Calculations with WC in FLEUR MaX-R8.1 gave the band gaps of 7 crystals that contain gallium, which are listed here. All structures were relaxed with PBEsol before these calculations. The column of mean atomic mass follows from composition alone.

| crystal | structure | mean atomic mass (u) | band gap (eV) |
|---|---|---|---|
| Sr2TaGaO6 | I4/m | 52 | 4.140 |
| Al2GaN3 | Immm | 28 | 2.637 |
| Sc3Ga2N5 | I4/mmm | 34 | 0.158 |
| GaAlSb2 | P3m1 | 85 | 0.149 |
| HfGaNi2 | Heusler | 91 | 0.000 |
| ZrTa2Ga9 | C2/m | 90 | 0.000 |
| GaFe3P | Pm-3m | 54 | 0.000 |

In most cases, a larger band gap goes with a lower mean atomic mass. The tendency does not hold for Sr2TaGaO6 and Al2GaN3. Although Sr2TaGaO6 has the larger band gap, 4.140 eV compared with 2.637 eV, its mean atomic mass of 52 u is higher than the 28 u of Al2GaN3.